### Mean nearest-neighbour distance, work function, energy above the bulk and density of states near the Fermi level for single layers, as calculated

We list below the mean nearest-neighbour distance, work function, energy above the bulk and density of states near the Fermi level of 13 single layers. None of these numbers is measured: all come from r2SCAN+rVV10 calculations run in the unnamed plane-wave code.

```
crystal   mean nearest-neighbour distance (Å)  work function (eV)  energy above the bulk (J/m²)  DOS within 0.2 eV of the Fermi level (states/eV per atom)
Hf3SnSe8                                2.679                 6.1                           0.3                                                       0.08
TaWS4                                   2.422                 6.0                           0.4                                                       0.35
TaWMoS6                                 2.411                 5.9                           0.4                                                       0.28
TaMoSe4                                 2.555                 5.6                           0.4                                                       0.52
CrTe2                                   2.706                 5.6                           0.5                                                       0.40
CrCuBr4                                 2.536                 5.2                           0.2                                                       0.63
Ge2Te3                                  2.611                 5.1                           0.3                                                       0.47
MnGeTe3                                 2.595                 5.1                           0.3                                                       0.50
TaFeSe4                                 2.441                 5.0                           0.3                                                       0.24
FeS                                     2.147                 4.9                           0.4                                                       0.43
Ti2Te2C                                 2.376                 4.6                           0.4                                                       0.83
TiNbSe                                  2.656                 4.4                           0.5                                                       0.57
Si2Te                                   2.415                 4.2                           0.3                                                       0.07
```

The density of states near the Fermi level is highest for Ti2Te2C, at 0.83 states/eV per atom, and lowest for Si2Te, at 0.07 states/eV per atom. In this table, the work function and the density of states near the Fermi level show no clear relation to each other.